# Lattice parameter a, minimum optical phonon frequency and minimum direct gap for a set of crystals of space group I-42d that contain arsenic

The table below gives lattice parameter a, minimum optical phonon frequency and minimum direct gap for 6 crystals of space group I-42d that contain arsenic, calculated with PBE using VASP 6.6.1.

| crystal | a (Å) | min. optical phonon at Γ (cm⁻¹) | minimum direct gap (eV) |
|---|---|---|---|
| CdSiAs2 | 5.98 | 46 | 0.383 |
| MgHfAs2 | 6.11 | 59 | 1.653 |
| MgSnAs2 | 6.15 | 61 | 0.387 |
| ZnSiAs2 | 5.67 | 73 | 0.874 |
| MgSiAs2 | 5.97 | 76 | 1.256 |
| BeSiAs2 | 5.37 | 120 | 1.067 |

MgSnAs2 has the largest lattice parameter a in the table, at 6.15 Å. The smallest lattice parameter a belongs to BeSiAs2, at 5.37 Å. The minimum optical phonon frequency and the lattice parameter a mostly move in opposite directions: a higher minimum optical phonon frequency usually comes with a smaller lattice parameter a. Compare MgSnAs2 with CdSiAs2. Although MgSnAs2 has the higher minimum optical phonon frequency (61 cm⁻¹, against 46 cm⁻¹), its lattice parameter a of 6.15 Å is larger than the 5.98 Å of CdSiAs2. The mean lattice parameter a is 6.08 Å among the 3 crystals that contain magnesium and 5.67 Å among the others.